Crystals of space group Pmn2_1: band gap, volume per atom and density

The table lists the band gap, volume per atom and density of 10 crystals of space group Pmn2_1, which we calculate with SCAN in VASP.

| crystal | band gap (eV) | volume per atom (Å³) | density (g/cm³) |
|---|---|---|---|
| In2AsP | 0.441 | 26.800 | 5.20 |
| AlInAsP | 1.701 | 24.039 | 4.28 |
| Al2AsP | 2.018 | 21.575 | 3.08 |
| Ga2AsP | 1.143 | 21.395 | 4.76 |
| SiSnPbC | 0.000 | 20.423 | 7.44 |
| InBAsP | 0.481 | 18.773 | 5.12 |
| AuIrGe2 | 0.000 | 16.374 | 13.55 |
| Ga6CoIr | 0.000 | 16.128 | 8.62 |
| NbSiSnC | 0.000 | 15.772 | 6.63 |
| HfTiSiC | 0.000 | 14.192 | 7.79 |

A larger band gap tends to go with a larger volume per atom in this set. One exception involves Al2AsP and In2AsP. The band gap of Al2AsP is larger (2.018 eV against 0.441 eV), but its volume per atom is smaller (21.575 Å³ against 26.800 Å³). For the 5 crystals that contain phosphorus, the mean volume per atom is 22.516 Å³, while the remaining crystals average 16.578 Å³. At 26.800 Å³, the volume per atom of In2AsP exceeds that of every other crystal here, and at 14.192 Å³, the volume per atom of HfTiSiC falls below all the rest.